Here we have 9 crystals that contain oxygen, and the table gives their band gaps as we calculate them with HSE06@PBE in GPAW. The geometry comes from another method: we relax each crystal structure with PBE before computing anything else. One column is not a calculated result: the mean atomic mass, which we read off the formula.

```
crystal,structure,band gap (eV),mean atomic mass (u)
Li2MgC2O6,R-3,6.606,14.4
KAlSiO4,P6_3,6.192,22.6
Ba3ZrSn2O9,P-3m1,4.140,59.0
LiAgI2O6,P3,3.594,46.5
MgSnO2,Pm,2.537,43.8
GeSnO4,Imm2,2.427,42.6
Sr2ZrPbO6,P4/mbm,2.109,57.0
MgCd2SnO4,Amm2,1.461,54.0
Zn3TeO2,Cmc2_1,1.175,59.3
```

The band gap runs from 1.175 eV for Zn3TeO2 up to 6.606 eV for Li2MgC2O6. When the mean atomic mass goes up, the band gap mostly goes down. Ba3ZrSn2O9 breaks this: its mean atomic mass is 59.0 u against 42.6 u for GeSnO4, so it has the higher mean atomic mass, yet its band gap of 4.140 eV is larger than the 2.427 eV of GeSnO4. Compare Ba3ZrSn2O9 and Zn3TeO2. Their mean atomic mass is nearly equal (59.0 u and 59.3 u), while their band gap is clearly apart (4.140 eV and 1.175 eV).